### Computed lattice parameter b and lattice parameter c across crystals of space group Fmmm that contain bromine

Here are lattice parameter b and lattice parameter c for 11 crystals of space group Fmmm that contain bromine. Every value was calculated with PBE, using VASP.

<table>
<tr><th>crystal</th><th>b (Å)</th><th>c (Å)</th></tr>
<tr><td>Cs3K3Br2O2</td><td>11.2504</td><td>11.872</td></tr>
<tr><td>BaSbBr</td><td>9.5928</td><td>11.840</td></tr>
<tr><td>CaSbBr</td><td>8.9908</td><td>11.507</td></tr>
<tr><td>SrSbBr</td><td>9.2348</td><td>11.686</td></tr>
<tr><td>Cd3Br2Cl2F2</td><td>10.7906</td><td>11.582</td></tr>
<tr><td>Cs3Na3Br2O2</td><td>10.9790</td><td>12.208</td></tr>
<tr><td>CsAuIBr2</td><td>11.6470</td><td>11.907</td></tr>
<tr><td>CsGeI2Br</td><td>11.8273</td><td>15.899</td></tr>
<tr><td>CsSnPbBr5</td><td>12.1580</td><td>16.156</td></tr>
<tr><td>Cs3Rb3Br2O2</td><td>11.4842</td><td>11.793</td></tr>
<tr><td>InTlAsBr</td><td>11.2281</td><td>12.287</td></tr>
</table>

There is a tendency for lattice parameter b and lattice parameter c to rise together: where the lattice parameter b is larger, the lattice parameter c is usually larger too. An exception shows up with Cs3Rb3Br2O2, whose lattice parameter b of 11.4842 Å is larger than that of Cs3Na3Br2O2 (10.9790 Å). Its lattice parameter c, 11.793 Å, is nonetheless smaller than the 12.208 Å of Cs3Na3Br2O2. There is also a mismatch between CsAuIBr2 and InTlAsBr. With 11.6470 Å, CsAuIBr2 has a larger lattice parameter b than InTlAsBr at 11.2281 Å, and still the lattice parameter c of CsAuIBr2, 11.907 Å, is smaller than the 12.287 Å found for InTlAsBr. For the 3 entries that contain antimony, the mean lattice parameter b comes to 9.2728 Å. The remaining crystals average 11.4206 Å. For CaSbBr the lattice parameter b is 8.9908 Å, the smallest in the set, whereas CsSnPbBr5 reaches 12.1580 Å, the largest. The lattice parameter b goes up steadily along CaSbBr 8.9908 Å, SrSbBr 9.2348 Å, BaSbBr 9.5928 Å, as one element moves down its group.